In GPAW, with HSE06@PBE, the ionisation energy, electron affinity and band gap were calculated for 13 films that contain magnesium, and the table reports the results. The crystal structures had been relaxed with PBE before these calculations.

| crystal | crystal structure | film | ionisation energy (eV) | electron affinity (eV) | band gap (eV) |
|---|---|---|---|---|---|
| MgZnF4(100) | Cmmm | 10.1 Å | 10.67 | 4.212 | 6.46 |
| MgTa2O6(100) | P4_2/mnm | 9.5 Å | 9.29 | 4.203 | 5.08 |
| MgZnO2(010) | Pmc2_1 | 17.0 Å | 7.77 | 4.091 | 3.67 |
| MgBe3O4(11-20) | P3m1 | 4.3 Å | 7.27 | 1.927 | 5.34 |
| Mg2SeS(11-20) | P3m1 | 10.4 Å | 6.95 | 3.018 | 3.93 |
| CaMgC4(010) | Cm | 7.4 Å | 6.82 | 2.707 | 4.11 |
| MgCdSe2(11-20) | P3m1 | 8.6 Å | 6.66 | 3.809 | 2.85 |
| Mg3Zn2O5(010) | Immm | 8.6 Å | 6.56 | 2.530 | 4.03 |
| MgZnTe2(11-20) | P3m1 | 4.5 Å | 6.33 | 2.817 | 3.52 |
| MgS(001) | rock salt | 13.1 Å | 6.20 | 2.416 | 3.78 |
| MgZnCdTe3(11-20) | P3m1 | 9.1 Å | 5.92 | 3.448 | 2.47 |
| Mg2PBr(11-20) | R3m | 12.7 Å | 5.60 | 3.874 | 1.73 |
| MgSe(110) | rock salt | 5.8 Å | 5.15 | 4.183 | 0.97 |

The ionisation energy ranges from 5.15 eV for MgSe(110) to 10.67 eV for MgZnF4(100). Taken over the whole table, a higher ionisation energy is mostly found together with a larger band gap. An exception is CaMgC4(010) against MgZnO2(010): CaMgC4(010) has the larger band gap of the two (4.11 eV against 3.67 eV), yet its ionisation energy of 6.82 eV is lower than that of MgZnO2(010) (7.77 eV). A further case runs counter to this pattern. Of the two, MgS(001) has the larger band gap (3.78 eV, against 2.85 eV for MgCdSe2(11-20)), and still its ionisation energy is lower, with 6.20 eV compared with 6.66 eV.